Table of transverse speed of sound, mean nearest-neighbour distance, formation energy and maximum zone-centre phonon frequency without LO shift for crystals of space group C2/m

For 7 crystals of space group C2/m, the transverse speed of sound, mean nearest-neighbour distance, formation energy and maximum zone-centre phonon frequency without LO shift were calculated with MACE-MPA-0 using MACE. The results are given in the table below.

| crystal | transverse speed of sound (km/s) | mean nearest-neighbour distance (Å) | formation energy (eV/atom) | max. phonon at Γ, no LO shift (cm⁻¹) |
|---|---|---|---|---|
| LiCu7O4 | 1.5 | 1.8514 | -0.6677 | 723.43 |
| CaHfPd4P4 | 1.7 | 2.4158 | -0.7175 | 420.71 |
| Co7Cu | 3.2 | 2.4697 | 0.0610 | 243.51 |
| CoPt | 2.3 | 2.5774 | -0.0651 | 220.93 |
| Al4CoCu | 2.9 | 2.5784 | -0.2189 | 385.57 |
| FePd3 | 2.4 | 2.6874 | -0.0677 | 219.88 |
| ZnTl2SnS4 | 1.5 | 2.6886 | -0.4357 | 278.11 |

In most cases, a higher formation energy was accompanied by a higher transverse speed of sound. Compared with Al4CoCu, CoPt had a higher formation energy (-0.0651 eV/atom against -0.2189 eV/atom) but a lower transverse speed of sound (2.3 km/s against 2.9 km/s), contrary to the trend.